## A look at width of the top valence band, c/a ratio and band gap in crystals that contain zinc

Calculations with r2SCAN, run in the unnamed plane-wave code, supplied the width of the top valence band, c/a ratio and band gap of the 7 crystals that contain zinc collected in the table below.

| crystal | structure | top valence band width (eV) | c/a | band gap (eV) |
|---|---|---|---|---|
| Cu2ZnSnS4 | I-4 | 0.88 | 2.00 | 0.47 |
| ZnO | wurtzite | 1.83 | 1.61 | 1.24 |
| ZnSnP2 | chalcopyrite | 1.45 | 2.00 | 1.25 |
| ZnGeP2 | chalcopyrite | 1.49 | 1.97 | 1.43 |
| ZnSiP2 | chalcopyrite | 1.27 | 1.95 | 1.55 |
| InGaZnO4 | R3m | 0.55 | 7.78 | 1.77 |
| ZnS | wurtzite | 2.18 | 1.64 | 2.78 |

There is a general trend linking the two properties. Crystals whose c/a ratio is larger mostly have a width of the top valence band that is smaller. ZnSnP2 and ZnSiP2 go against the tendency: ZnSnP2 has the larger c/a ratio of the two (2.00 against 1.95), while its width of the top valence band is larger (1.45 eV against 1.27 eV). When only one element changes, down a group of the periodic table, the c/a ratio rises each time: ZnSiP2 1.95, ZnGeP2 1.97, ZnSnP2 2.00.